The table below gives calculated values of the maximum zone-centre phonon frequency without LO shift and volume per atom for 6 crystals that contain gold. All calculations used PBE+D4 as implemented in CP2K 2026.2.

| crystal | max. phonon at Γ, no LO shift (cm⁻¹) | volume per atom (Å³) |
|---|---|---|
| Li2AuP (P6_3/mmc) | 464.3 | 14.94 |
| Li2AuAs (Heusler) | 372.8 | 14.60 |
| TlAuP2 (R3m) | 289.4 | 23.97 |
| CuAuBr2 (P-4m2) | 159.2 | 23.24 |
| ZnAu (CsCl type) | 157.6 | 15.54 |
| CsAu (CsCl type) | 56.8 | 40.15 |

There is a clear tendency for the maximum zone-centre phonon frequency without LO shift to be lower in crystals whose volume per atom is larger. Exceptions do occur. TlAuP2 has a larger volume per atom than ZnAu (23.97 Å³ against 15.54 Å³), yet its maximum zone-centre phonon frequency without LO shift is higher (289.4 cm⁻¹ against 157.6 cm⁻¹). Of all entries, Li2AuP has the highest maximum zone-centre phonon frequency without LO shift (464.3 cm⁻¹) and CsAu the lowest (56.8 cm⁻¹).